For 13 crystals of space group Pm-3m that contain oxygen we compute the density, band gap and volume per atom with WC in SIESTA. The table gives the values.

```json
[
  {"crystal": "Sr3SnO", "density (g/cm³)": 5.00, "band gap (eV)": 0.000, "volume per atom (Å³)": 26.4},
  {"crystal": "Mg3ZnO4", "density (g/cm³)": 4.38, "band gap (eV)": 2.282, "volume per atom (Å³)": 9.6},
  {"crystal": "Sr3CaO4", "density (g/cm³)": 4.71, "band gap (eV)": 3.186, "volume per atom (Å³)": 16.2},
  {"crystal": "SrPb3O4", "density (g/cm³)": 9.21, "band gap (eV)": 0.000, "volume per atom (Å³)": 17.4},
  {"crystal": "Sr3PbO", "density (g/cm³)": 6.01, "band gap (eV)": 0.000, "volume per atom (Å³)": 26.9},
  {"crystal": "Ba3SnO", "density (g/cm³)": 5.74, "band gap (eV)": 0.000, "volume per atom (Å³)": 31.7},
  {"crystal": "Sr3PbO4", "density (g/cm³)": 6.51, "band gap (eV)": 1.602, "volume per atom (Å³)": 17.0},
  {"crystal": "SrCa3O4", "density (g/cm³)": 3.88, "band gap (eV)": 3.231, "volume per atom (Å³)": 14.5},
  {"crystal": "MgZn3O4", "density (g/cm³)": 6.12, "band gap (eV)": 1.263, "volume per atom (Å³)": 9.6},
  {"crystal": "Ca3PbO", "density (g/cm³)": 5.13, "band gap (eV)": 0.000, "volume per atom (Å³)": 22.2},
  {"crystal": "Mg3CdO4", "density (g/cm³)": 4.80, "band gap (eV)": 1.059, "volume per atom (Å³)": 10.8},
  {"crystal": "Ca3SnO", "density (g/cm³)": 3.87, "band gap (eV)": 0.000, "volume per atom (Å³)": 21.9},
  {"crystal": "SnPb3O", "density (g/cm³)": 9.87, "band gap (eV)": 0.000, "volume per atom (Å³)": 25.4}
]
```

In most cases a larger band gap comes with a smaller volume per atom. A case that does not fit is the comparison of Sr3CaO4 (band gap 3.186 eV, volume per atom 16.2 Å³) with MgZn3O4 (band gap 1.263 eV, volume per atom 9.6 Å³), where the larger band gap is accompanied by a larger volume per atom.

Band gaps from WC usually come out smaller than measured ones.